### Table: ionisation energy, band gap and electron affinity for films that contain gallium

What follows are 18 films that contain gallium with their ionisation energy, band gap and electron affinity. Every value comes from our own r2SCAN calculations in VASP 6.6.1. The atomic positions and cell shapes used here were obtained earlier with PBE.

```
crystal              crystal structure                     film  ionisation energy (eV)  band gap (eV)  electron affinity (eV)
GaIn2Sb2As(010)                   Imm2                    6.7 Å                   4.771           0.18                   4.590
GaInAsN(11-20)                    P3m1                    7.4 Å                   4.881           0.37                   4.513
Ga2SbP(110)                          –    9 Å, P at the surface                   5.067           0.52                   4.542
Al4GaP5(100)                     I-4m2                    5.8 Å                   5.784           0.69                   5.098
Ga2AsN(11-20)                     P3m1                    5.4 Å                   5.284           0.74                   4.543
Ga3Sb2As(100)                     Imm2                    8.6 Å                   4.904           0.93                   3.971
Al2GaSb3(11-20)                   P3m1                    8.8 Å                   4.991           0.97                   4.017
AlGa2As3(11-20)                   P3m1                   10.2 Å                   5.327           1.11                   4.217
Sc2Al3GaN6(100)                   C2/m                   13.6 Å                   3.865           1.12                   2.748
AlGa2B2P5(11-20)                   R3m                    7.2 Å                   5.538           1.18                   4.356
AlGaSbP(11-20)                     R3m                    8.3 Å                   5.242           1.19                   4.054
GaCuSeS(010)                        Cc                   11.7 Å                   5.379           1.28                   4.100
Al5Ga3In2N10(11-20)                  –   8 Å, In at the surface                   5.324           1.58                   3.741
Al2GaB3P3N3(10-10)                P31m                   14.3 Å                   5.024           1.64                   3.388
GaAlSb2(11-20)                    P3m1                    4.4 Å                   5.440           1.66                   3.784
Ga2In3P5(100)                    I-4m2                    4.1 Å                   5.549           1.66                   3.888
Ga2AsP(11-20)                     P3m1                    7.9 Å                   5.603           1.83                   3.776
AlGaO3(100)                          –  12 Å, Al at the surface                   7.168           3.63                   3.542
```

On the whole, the electron affinity goes down as the band gap goes up. Expect some exceptions. For Ga2In3P5(100) and Sc2Al3GaN6(100) the rule breaks down. The band gap is 1.66 eV for Ga2In3P5(100) and 1.12 eV for Sc2Al3GaN6(100), while the electron affinity is 3.888 eV for Ga2In3P5(100) and 2.748 eV for Sc2Al3GaN6(100), so the electron affinity of Ga2In3P5(100) is larger. The electron affinity ranges from 2.748 eV for Sc2Al3GaN6(100) up to 5.098 eV for Al4GaP5(100). The band gap barely differs between AlGa2As3(11-20) (1.11 eV) and Sc2Al3GaN6(100) (1.12 eV). The electron affinity does: 4.217 eV against 2.748 eV.